### Volume per atom, maximum atomic spin moment and formation energy for a set of crystals of space group P2_1/c

Please find below the volume per atom, maximum atomic spin moment and formation energy of 14 crystals of space group P2_1/c, which I calculated with PBE in VASP. The mean atomic mass is simply derived from the formula and is not a calculated result.

| crystal | volume per atom (Å³) | max. spin moment of an atom (μB) | mean atomic mass (u) | formation energy (eV/atom) |
|---|---|---|---|---|
| CoPd4C | 13.41 | 1.3 | 83 | 0.17 |
| HfCrFeSn2 | 18.04 | 2.6 | 105 | 0.04 |
| CrB3P | 9.13 | 0.0 | 23 | -0.04 |
| CrAs2P2 | 17.65 | 2.1 | 53 | -0.09 |
| VIrSn | 16.61 | 1.6 | 121 | -0.12 |
| MnZnP4 | 20.47 | 3.9 | 41 | -0.14 |
| VSiB3 | 9.34 | 0.0 | 22 | -0.18 |
| Cr2FeSi2P10 | 15.60 | 1.7 | 35 | -0.18 |
| BaCo2Si2 | 18.35 | 0.0 | 62 | -0.47 |
| Lu2V3Ge4 | 16.81 | 0.0 | 88 | -0.58 |
| La2MnPdSi2 | 21.50 | 3.0 | 83 | -0.64 |
| LaNiGe | 20.79 | 0.0 | 90 | -0.70 |
| Sr2FeP3 | 22.45 | 1.8 | 54 | -0.74 |
| Ba2CoP3 | 24.27 | 0.0 | 71 | -0.81 |

The formation energy is highest for CoPd4C and lowest for Ba2CoP3, at 0.17 eV/atom and -0.81 eV/atom. There is a general tendency for the formation energy to be lower where the volume per atom is larger. This does not hold for HfCrFeSn2 and VSiB3. The volume per atom of HfCrFeSn2 is larger, at 18.04 Å³ against 9.34 Å³, but its formation energy is higher, at 0.04 eV/atom against -0.18 eV/atom. Of the crystals in the table, 4 contain chromium. Their mean formation energy is -0.07 eV/atom, while that of the others is -0.42 eV/atom.

As a rule, PBE overestimates volumes a little, so the densities it gives are slightly below the measured values.